## Properties of films that contain platinum: surface energy and mean nearest-neighbour distance

For 10 films that contain platinum, the surface energy and mean nearest-neighbour distance were calculated with PET-MAD-S 1.6, using UPET, and are collected in the table.

```
crystal         crystal structure    film  surface energy (J/m²)  mean nearest-neighbour distance (Å)
CuAu2Pt3(100)                C2/m  17.3 Å                   1.64                                 2.67
ZnCuAgPt(110)                Pmm2   4.5 Å                   1.14                                 2.58
PtIrGe2(010)               Pmn2_1  11.0 Å                   1.90                                 2.47
CsRbPt3S4(110)               Fmm2  11.0 Å                   0.85                                 2.55
Al3CuPt(11-20)               P3m1   6.4 Å                   1.41                                 2.48
PtS(101)                 P4_2/mmc  18.3 Å                   1.08                                 2.30
Cu2AgPt(110)                 Pmm2   6.6 Å                   1.35                                 2.59
TiPtGe2(100)               Pmn2_1   5.5 Å                   1.41                                 2.53
Mg2PtSn(0001)            P6_3/mmc  16.9 Å                   1.08                                 2.72
HfPtSi2(010)               Pmc2_1   6.8 Å                   2.92                                 2.51
```

The mean nearest-neighbour distance is largest for Mg2PtSn(0001) and smallest for PtS(101), with values of 2.72 Å and 2.30 Å respectively. Across the table, the surface energy shows no clear dependence on the mean nearest-neighbour distance.